The electron affinity, ionisation energy, band gap and surface energy of films that contain selenium

The table below lists the electron affinity, ionisation energy, band gap and surface energy of 19 films that contain selenium, as calculated with PBE in Quantum ESPRESSO.

```
crystal	crystal structure	film	electron affinity (eV)	ionisation energy (eV)	band gap (eV)	surface energy (J/m²)
HgSe(110)	zinc blende	11.1 Å	5.01	5.301	0.29	0.138
Te5Se(100)	P2	5.8 Å	4.71	5.303	0.59	0.323
Ge2SnTeSe2(11-20)	P3m1	6.2 Å	4.21	4.862	0.65	0.301
GaTlTeSe(100)	P4/mbm	12.7 Å	4.75	5.430	0.68	0.119
Hg2TeSe(11-20)	P3m1	9.1 Å	4.57	5.278	0.71	0.060
Y2Se2S(11-20)	P-6m2	8.8 Å	3.32	4.100	0.78	0.601
TlBiSeS(100)	C2/m	7.5 Å	3.44	4.381	0.94	0.152
CdHgTeSe(11-20)	R3m	9.1 Å	4.37	5.312	0.95	0.150
ZnHgTeSe(11-20)	R3m	6.6 Å	4.20	5.318	1.12	0.113
Cd3HgSe2S2(010)	Cm	10.8 Å	4.53	5.674	1.14	0.221
Zn5TeSeS3(100)	Imm2	6.0 Å	3.78	5.148	1.37	0.347
SnPb4Se5(100)	I4/mmm	4.4 Å	3.32	4.701	1.38	0.174
Ge4Se5S3(100)	C2	15.3 Å	4.34	5.746	1.40	0.279
Zn3Cd2Te3Se2(11-20)	R3m	8.7 Å	3.96	5.436	1.47	0.183
CsRbAu2Se2(010)	Amm2	7.2 Å	2.58	4.268	1.68	0.132
Pb3SeS2(11-20)	P-3m1	4.3 Å	3.09	4.794	1.70	0.175
Zn5Te2Se2S(11-20)	R3m	8.3 Å	3.76	5.501	1.74	0.209
Ca2TeSe(11-20)	R-3m	8.7 Å	2.65	4.498	1.85	0.631
Cd5SeS4(11-20)	R3m	4.2 Å	3.92	5.945	2.02	0.260
```

The largest band gap in the table was that of Cd5SeS4(11-20) (2.02 eV), and the smallest was that of HgSe(110) (0.29 eV). Crystals with a larger electron affinity tended to have a smaller band gap. One exception was Ge4Se5S3(100), whose electron affinity of 4.34 eV was larger than the 3.32 eV of Y2Se2S(11-20), while its band gap, 1.40 eV, was larger than that of Y2Se2S(11-20), 0.78 eV. For the 5 crystals in the table that contain mercury, the band gap averaged 0.84 eV. The remaining crystals averaged 1.30 eV.